For 14 crystals with the cubic perovskite structure we calculated the minimum direct gaps with HSEsol in VASP, and the table collects the results. The crystal structures were relaxed beforehand with PBEsol, and these calculations start from those structures. We didn't compute the mean atomic mass. It is set by the formula of each crystal.

| crystal | minimum direct gap (eV) | mean atomic mass (u) |
|---|---|---|
| HfPbO3 | 3.4 | 86.74 |
| SnPbO3 | 4.1 | 74.78 |
| PbZrO3 | 3.4 | 69.28 |
| TaAgO3 | 3.6 | 67.36 |
| SrHfO3 | 5.6 | 62.82 |
| PbTiO3 | 2.7 | 60.61 |
| BaZrO3 | 4.9 | 55.31 |
| SrSnO3 | 3.8 | 50.87 |
| LaScO3 | 4.1 | 46.37 |
| TiSnO3 | 2.0 | 42.91 |
| CsMgF3 | 9.0 | 42.84 |
| TiGeO3 | 3.1 | 33.70 |
| CaTiO3 | 3.8 | 27.19 |
| KMgH3 | 5.8 | 13.29 |

Sorting by minimum direct gap tells you little about the mean atomic mass. The two don't follow each other in any obvious way in this set. Averaged over the 4 crystals that contain titanium, the minimum direct gap is 2.9 eV. Over the remaining crystals it is 4.8 eV. The minimum direct gap is largest for CsMgF3 (9.0 eV) and smallest for TiSnO3 (2.0 eV).